Values of formation energy, density and mean nearest-neighbour distance for crystals of space group P-3m1

Here we look at 13 crystals of space group P-3m1. For each one the table gives formation energy, density and mean nearest-neighbour distance, calculated with LDA using VASP.

```
crystal      formation energy (eV/atom)  density (g/cm³)  mean nearest-neighbour distance (Å)
In3Ir2                           −0.153             12.9                                 2.70
Hf5TaSi2C4                       −0.908             11.9                                 2.32
Hf2TiCN2                         −1.797             11.4                                 2.20
ZrTaC2                           −0.803             10.6                                 2.25
CdPt2Se3                         −0.420             10.2                                 2.51
Ag5AuSn6                         −0.073              9.2                                 2.77
In3Ni2                           −0.241              9.1                                 2.59
GeBi2Sb2Te7                      −0.153              7.4                                 3.02
Zr5TaSi2C4                       −0.869              7.2                                 2.35
Ti5TaSi2C4                       −0.910              6.2                                 2.19
Sc2InN3                          −1.542              6.0                                 2.23
AlIn2AsP2                        −0.140              5.7                                 2.64
LaYSc2O6                         −3.879              5.0                                 2.09
```

Compare the columns for formation energy and mean nearest-neighbour distance. Where the formation energy is higher, the mean nearest-neighbour distance is mostly larger too. AlIn2AsP2 and GeBi2Sb2Te7 go against this tendency. AlIn2AsP2 has the higher formation energy of the two (−0.140 eV/atom and −0.153 eV/atom), but its mean nearest-neighbour distance of 2.64 Å is smaller than that of GeBi2Sb2Te7, which is 3.02 Å. The series Ti5TaSi2C4 −0.910 eV/atom, Zr5TaSi2C4 −0.869 eV/atom, Hf5TaSi2C4 −0.908 eV/atom follows one element down its group. The formation energy does not rise or fall throughout.